**Crystals of space group Fm-3m that contain oxygen: band gaps**

Calculated values of the band gaps for 7 crystals of space group Fm-3m that contain oxygen are collected in the table. The calculations used PBEsol in GPAW. The mean atomic mass is not a result of the calculations. It follows directly from the formula.

| crystal | mean atomic mass (u) | band gap (eV) |
|---|---|---|
| Ba2TiTaO6 | 59.95 | 0.0 |
| TiSn2BiO6 | 59.03 | 0.0 |
| Ba2MnTeO6 | 55.32 | 0.0 |
| NaSr2IO6 | 42.11 | 2.6 |
| NaSr2BrO6 | 37.41 | 1.0 |
| NaSr2ClO6 | 32.97 | 1.2 |
| Ca2TiSiO6 | 25.21 | 2.5 |

For NaSr2ClO6 1.2 eV, NaSr2BrO6 1.0 eV, NaSr2IO6 2.6 eV, where a single element moves down its group, the band gap shows no steady trend. A higher mean atomic mass mostly goes with a smaller band gap in this table. Compare NaSr2IO6 with NaSr2ClO6. The mean atomic mass of NaSr2IO6 is higher (42.11 u against 32.97 u), while its band gap is larger (2.6 eV against 1.2 eV). For the 3 crystals that contain sodium, the band gap averages 1.6 eV. The other crystals average 0.6 eV.